## Transverse speed of sound, Poisson's ratio and density computed for crystals of space group Pm-3m that contain nitrogen

The table lists 9 crystals of space group Pm-3m that contain nitrogen with their transverse speed of sound, Poisson's ratio and density. Every value comes from my PET-OMAD-S calculations in UPET.

```
crystal	transverse speed of sound (km/s)	Poisson's ratio	density (g/cm³)
Nb4C3N	4.171	0.28	8.0
GaIn3N4	3.608	0.25	8.2
Hf3TiN4	3.577	0.24	12.2
Hf4CN3	3.514	0.23	13.8
Sc4SeN3	5.021	0.21	4.7
Sc3TiN4	6.295	0.19	4.7
Sc3ZrN4	5.769	0.17	5.2
Lu3TiN4	3.861	0.17	11.1
Sc3HfN4	5.069	0.17	6.9
```

Where the transverse speed of sound is higher, the density is mostly lower. Compare Sc3ZrN4 with Sc4SeN3. The transverse speed of sound of Sc3ZrN4 is 5.769 km/s, that of Sc4SeN3 5.021 km/s, but the density of Sc3ZrN4, 5.2 g/cm³, is higher than that of Sc4SeN3, 4.7 g/cm³. The 4 crystals that contain scandium have a mean density of 5.4 g/cm³. For the others it is 10.7 g/cm³.